Computed minimum direct gaps for crystals of four elements

This memo covers 11 crystals of four elements. Their minimum direct gaps come from HSE03 calculations run in the unnamed code and are given in the table that follows. The structures used here were first relaxed with rVV10. The tabulated values were then calculated on those fixed structures. Note for newcomers: the mean atomic mass column comes from the chemical formula, not from the calculations.

| crystal | minimum direct gap (eV) | mean atomic mass (u) |
|---|---|---|
| GaB3P2N2 (Pmm2) | 1.952 | 24.01 |
| GaB3As2N2 (Pmm2) | 1.716 | 35.00 |
| Sc3GeSbS7 (P3m1) | 1.501 | 46.14 |
| In3GeSbS7 (P3m1) | 1.247 | 63.61 |
| GeSnSe2S2 (P3m1) | 1.042 | 68.90 |
| HfSnSe2S2 (P3m1) | 1.775 | 86.54 |
| Sn4Te2SeS (Pm) | 1.116 | 105.13 |
| YGe2SbTe5 (P3m1) | 0.721 | 110.44 |
| InGe2SbTe5 (P3m1) | 0.706 | 113.32 |
| GeBiSbTe4 (R-3m) | 0.656 | 130.54 |
| Pb4Te2SeS (Pm) | 0.921 | 149.38 |

The table shows an inverse tendency between minimum direct gap and mean atomic mass. A larger minimum direct gap mostly comes with a lower mean atomic mass. A counterexample: HfSnSe2S2 (minimum direct gap 1.775 eV, mean atomic mass 86.54 u) and Sc3GeSbS7 (minimum direct gap 1.501 eV, mean atomic mass 46.14 u). The minimum direct gap of HfSnSe2S2 is larger, yet its mean atomic mass is higher. Group the rows into the 5 crystals that contain tellurium and the rest. The first group has a mean minimum direct gap of 0.824 eV, the second a mean of 1.539 eV.